Below you'll find volume per atom, density of states near the Fermi level and density for 10 crystals that contain zirconium. These are calculated values. I used GPAW with PBEsol. I didn't calculate the mean atomic mass. It's taken from the formula of each crystal.

| crystal | structure | volume per atom (Å³) | mean atomic mass (u) | DOS within 0.2 eV of the Fermi level (states/eV per atom) | density (g/cm³) |
|---|---|---|---|---|---|
| ZrZnH6 | R-3m | 6.62 | 20.3 | 0.09 | 5.101 |
| ZrCo2 | cubic Laves | 13.15 | 69.7 | 1.24 | 8.800 |
| BaSrZrNbO6 | F-43m | 13.76 | 50.5 | 0.20 | 6.097 |
| ZrTiV2Si4 | Pmmm | 14.23 | 44.2 | 0.58 | 5.152 |
| ZrVSi2 | Pmmm | 15.09 | 49.6 | 0.73 | 5.455 |
| ZrTaSi2Ge2 | C2 | 15.91 | 78.9 | 0.26 | 8.239 |
| ZrNbSi2 | Pmmm | 16.43 | 60.1 | 0.57 | 6.071 |
| ZrVSnC | P3m1 | 18.73 | 68.2 | 1.16 | 6.050 |
| ZrBi | P6_3/mmc | 25.87 | 150.1 | 0.46 | 9.634 |
| Ba2ZrTiTe6 | P-3m1 | 31.55 | 117.9 | 0.45 | 6.207 |

- For density of states near the Fermi level, ZrCo2 is at the top with 1.24 states/eV per atom. ZrZnH6 is at the bottom with 0.09 states/eV per atom.
- Sorting by volume per atom doesn't put the densities of states near the Fermi level in any clear order.
- I split the table. The 3 crystals that contain vanadium average 0.82 states/eV per atom in density of states near the Fermi level. The remaining ones average 0.47 states/eV per atom.